The table below contains 13 crystals with the rock-salt structure. For each of them it gives the lattice parameter a and Young's modulus, which were calculated with PET-OMat-S using UPET 0.3.1.

```
crystal   a (Å)  Young's modulus (GPa)
BaSe     6.6875                     52
PbTe     6.5726                     46
SnTe     6.4048                     54
LaAs     6.1955                     91
NaBr     6.0368                     29
GeTe     6.0010                     68
SiSb     5.6373                     69
KF       5.4215                     43
AlAs     5.3086                     99
MgS      5.2262                    124
NiS      4.7264                    111
ZnO      4.3406                    152
BeO      3.6620                    279
```

As a general tendency, the Young's modulus is lower where the lattice parameter a is larger. LaAs and KF go against this tendency. The lattice parameter a of LaAs (6.1955 Å) is larger than that of KF (5.4215 Å), yet its Young's modulus (91 GPa) is higher than the Young's modulus of KF (43 GPa).

The same kind of exception appears for BaSe and NaBr. Although BaSe has the larger lattice parameter a, with 6.6875 Å against 6.0368 Å, the Young's modulus of BaSe is higher, at 52 GPa compared with 29 GPa for NaBr. The Young's modulus decreases step by step along GeTe 68 GPa, SnTe 54 GPa, PbTe 46 GPa, where one element is exchanged for the one below it in the same group.